### Mean nearest-neighbour distance and density of crystals of space group Pm-3m

What follows are calculated mean nearest-neighbour distance and density for 7 crystals of space group Pm-3m. I did the calculations in Quantum ESPRESSO at the revPBE level. The column with the mean atomic mass is taken from the formula, not from the calculations.

```
crystal  mean nearest-neighbour distance (Å)  density (g/cm³)  mean atomic mass (u)
Bi                                      3.29            9.704                 209.0
Sb                                      3.13            6.597                 121.8
NdRh3C                                  2.30           10.105                  93.0
As                                      2.76            5.949                  74.9
Ge                                      2.73            5.949                  72.6
MgZn3O4                                 2.17            5.764                  35.6
Mg3ZnO4                                 2.15            4.205                  25.3
```

- Of all the crystals here, Bi has the largest mean nearest-neighbour distance, 3.29 Å, and Mg3ZnO4 the smallest mean nearest-neighbour distance, 2.15 Å.
- As far as I can see, mean nearest-neighbour distance and mean atomic mass tend to rise together here.
- As and NdRh3C don't fit the trend. Although As has the larger mean nearest-neighbour distance (2.76 Å versus 2.30 Å), its mean atomic mass is lower: 74.9 u against 93.0 u.